Data on lattice parameter c and volume per atom for crystals of space group Immm

Calculations with BLYP in SIESTA 5.4.2 supplied the lattice parameter c and volume per atom shown here for 6 crystals of space group Immm.

```
crystal     c (Å)  volume per atom (Å³)
ZrNb2N3    9.7836                  11.8
Mg2CdO3    9.5762                  11.5
Mg2ZnO3    9.1576                  10.1
AlCo3      8.1029                  12.0
AlInCu2F8  7.6227                  14.2
Ti2TaVO8   6.6987                  11.2
```

No clear relation between volume per atom and lattice parameter c appears in this table. Averaged over the 3 crystals that contain oxygen, the volume per atom is 10.9 Å³. For the rest, it is 12.7 Å³.